Here we look at 9 crystals of three elements. The table shows their density and volume per atom. We calculated these values with LDA, using GPAW. The average atomic mass is given for reference. It follows from the formula of each crystal.

| crystal | structure | mean atomic mass (u) | density (g/cm³) | volume per atom (Å³) |
|---|---|---|---|---|
| InAuSb2 | P3m1 | 138.8 | 7.7 | 29.964 |
| SnPb2S3 | P-3m1 | 104.9 | 7.2 | 24.220 |
| GaAlAs2 | Pmc2_1 | 61.6 | 4.6 | 22.349 |
| Zn3GeTe | Pmmm | 79.3 | 6.3 | 20.772 |
| TiRuSb | half-Heusler | 90.2 | 8.2 | 18.289 |
| Ta3MnS6 | P6_3/mcm | 79.0 | 8.4 | 15.558 |
| Ni2SiGe | P2_1/m | 54.5 | 7.5 | 12.153 |
| LiCu2Si | Heusler | 40.5 | 6.0 | 11.176 |
| TaNb2N3 | R32 | 68.1 | 10.9 | 10.391 |

Which crystal has the largest volume per atom? The answer is InAuSb2, with 29.964 Å³. The smallest volume per atom is found for TaNb2N3, with 10.391 Å³. Now compare the mean atomic mass with the volume per atom. Crystals with a higher mean atomic mass mostly have a larger volume per atom as well. This is a tendency, not a strict rule. The trend has exceptions, and TiRuSb and GaAlAs2 are one example. TiRuSb has a higher mean atomic mass than GaAlAs2 (90.2 u versus 61.6 u). Still, the volume per atom of TiRuSb is smaller (18.289 Å³ versus 22.349 Å³).